The table summarizes r2SCAN+rVV10 results from the unnamed code for the change in volume per atom, density of states near the Fermi level and distance to the site's neighbours of 8 point defects in crystals that contain molybdenum.

```
crystal,crystal structure,defect,change in volume (%),DOS within 0.4 eV of the Fermi level (states/eV per atom),mean distance to neighbours (Å)
TiNb2Mo3,P4/mmm,"Hf-doped, cell of 24 atoms",0.636,1.074,2.80
RhMo,R-3m,"Pt-doped, −1% biaxial strain in the (0001) plane, cell of 32 atoms",0.183,0.900,2.74
TiMoSi,Ima2,12.5% Ta,0.721,0.683,2.94
Mo5SiB2,I4/mcm,5% Cr,-1.085,0.602,2.34
ReMo3S8,Pmm2,12.5% Br,2.768,0.445,2.67
TaWMo2S8,Pmm2,"Cl-doped, cell of 24 atoms",-1.463,0.296,2.49
TaWMo2N4,P-6m2,"Mn-doped, cell of 32 atoms",0.064,0.295,2.24
MoSi2,I4/mmm,"Mn-doped, cell of 27 atoms",-1.267,0.135,2.56
```

At one end of the range sits Hf-doped TiNb2Mo3, with a density of states near the Fermi level of 1.074 states/eV per atom. At the other end is Mn-doped MoSi2, with 0.135 states/eV per atom. Broadly, crystals with a higher density of states near the Fermi level also tend to have a larger distance to the site's neighbours. Still, there are departures from the trend, such as Mo5SiB2 with 5% Cr and Mn-doped MoSi2. Here Mo5SiB2 with 5% Cr has the higher density of states near the Fermi level, at 0.602 states/eV per atom against 0.135 states/eV per atom, while its distance to the site's neighbours is smaller, at 2.34 Å against 2.56 Å.